The table below gives the elastic constant C11, Poisson's ratio and elastic constant C33 of 15 crystals of space group R3m, calculated with PET-OMat-S in UPET 0.3.1.

```
crystal      C11 (GPa)  Poisson's ratio  C33 (GPa)
TiAl2Co            116            0.418     222.27
ZrHf2Ge2O10        323            0.360     257.55
Mn2NiAuSb2         125            0.354     141.83
ZrSiC2             262            0.341     334.76
AlCoCu2            213            0.334     251.93
Al2Co2Cu3          202            0.334     249.16
Mg2Zn5Te6S          66            0.312      80.88
Sn4Te3S5            58            0.292      55.78
TiVMoC2            427            0.278     391.10
SiSn2Pb             69            0.269      74.32
Ga5Sb4P             91            0.244     101.47
Ga6BSb4As3         100            0.240     118.01
Al5Ga2N7           374            0.235     408.15
Ga7As3P4           132            0.233     143.76
Hf2Ti3C2N3         476            0.228     456.90
```

There is a general tendency for the elastic constant C33 to be higher where the elastic constant C11 is higher. This does not hold for ZrHf2Ge2O10 and ZrSiC2. The elastic constant C11 of ZrHf2Ge2O10 is higher, at 323 GPa against 262 GPa, but its elastic constant C33 is lower, at 257.55 GPa against 334.76 GPa. Of the crystals in the table, Hf2Ti3C2N3 has the highest elastic constant C33, at 456.90 GPa, and Sn4Te3S5 has the lowest elastic constant C33, at 55.78 GPa.